Summary of density and minimum direct gap for crystals of two elements

Listed are 9 crystals of two elements with their density and minimum direct gap, as calculated by optB88-vdW in CP2K. The mean atomic mass is not a result of the calculations but follows from the formula.

```
crystal  structure  density (g/cm³)  mean atomic mass (u)  minimum direct gap (eV)
AlCl3         C2/m             2.50                  33.3                     5.10
GeO2      I4_1/amd             5.28                  34.9                     2.32
GeO2        P6_222             3.48                  34.9                     3.02
Ge3N4        Fd-3m             6.24                  39.1                     1.70
SiGe          Pmma             3.79                  50.4                     0.72
SnC       wurtzite             6.47                  65.4                     1.24
WSe3        P4/ncc             5.88                 105.2                     0.51
CdI2          P3m1             5.40                 122.1                     2.52
HgTe        P3_221             8.22                 164.1                     0.54
```

For AlCl3, a minimum direct gap of 5.10 eV is obtained, the largest in the table. The smallest, 0.51 eV, is obtained for WSe3. On the whole, the minimum direct gap is smaller where the mean atomic mass is higher, although the tendency is not strict. One departure from this is found for CdI2 compared with SiGe. The mean atomic mass is higher for CdI2 (122.1 u against 50.4 u), but the minimum direct gap is larger (2.52 eV against 0.72 eV).